## Computed maximum atomic spin moments of selected crystals of space group P-6m2

The maximum atomic spin moments in this table were calculated for 9 crystals of space group P-6m2 with SCAN. The calculations were run in VASP. All structures used here had first been relaxed with PBEsol. Unlike the other columns, the mean atomic mass comes from the formula alone and not from the calculations.

```
crystal      mean atomic mass (u)  max. spin moment of an atom (μB)
Lu2MoN2O2                      72                             0.944
La2Zn2CoNi7                    73                             1.533
LaZnCo3Ni                      73                             1.550
CoNiRu2                        80                             1.565
VCo2Pt2Ge                     105                             1.790
ZrMn6Al3As3                    56                             2.404
Eu2CuAgP2                      90                             6.604
Eu2CuAgAs2                    104                             6.621
Eu2CuAgSb2                    120                             6.627
```

The maximum atomic spin moment is largest for Eu2CuAgSb2 and smallest for Lu2MoN2O2, with values of 6.627 μB and 0.944 μB. Taken as a whole, the table shows a tendency for the mean atomic mass to be higher in crystals whose maximum atomic spin moment is larger. ZrMn6Al3As3 goes against this trend. Its maximum atomic spin moment is larger than that of La2Zn2CoNi7, 2.404 μB against 1.533 μB. Yet its mean atomic mass is lower, 56 u against 73 u.